The following table holds the volume per atom and lattice parameter c of 8 crystals of space group I-42d that contain selenium. The values come from calculations in the unnamed code with HSE06. The mean atomic mass is taken from the formula, not calculated.

\begin{tabular}{lrrr}
\hline
crystal & volume per atom (Å³) & mean atomic mass (u) & c (Å) \\
\hline
LiGaSe2 & 23.41 & 58.65 & 10.87 \\
AlAgSe2 & 24.80 & 73.20 & 10.98 \\
AlCuSe2 & 21.93 & 62.12 & 11.05 \\
GaAgSe2 & 25.13 & 83.88 & 11.07 \\
AlAuSe2 & 24.28 & 95.47 & 11.18 \\
InAgSe2 & 28.28 & 95.16 & 11.89 \\
ScAgSe2 & 27.96 & 77.69 & 12.12 \\
TlAgSe2 & 29.30 & 117.55 & 12.23 \\
\hline
\end{tabular}

- Ordering the crystals by volume per atom shows that the lattice parameter c is generally larger where the volume per atom is larger.
- The tendency does not hold for LiGaSe2 compared with AlCuSe2. Although the volume per atom of LiGaSe2 is larger, at 23.41 Å³ against 21.93 Å³, its lattice parameter c of 10.87 Å is smaller than the 11.05 Å of AlCuSe2.
- Replacing one element by the next one down its group gives the series AlCuSe2 11.05 Å, AlAgSe2 10.98 Å, AlAuSe2 11.18 Å. The lattice parameter c does not change in one direction along it.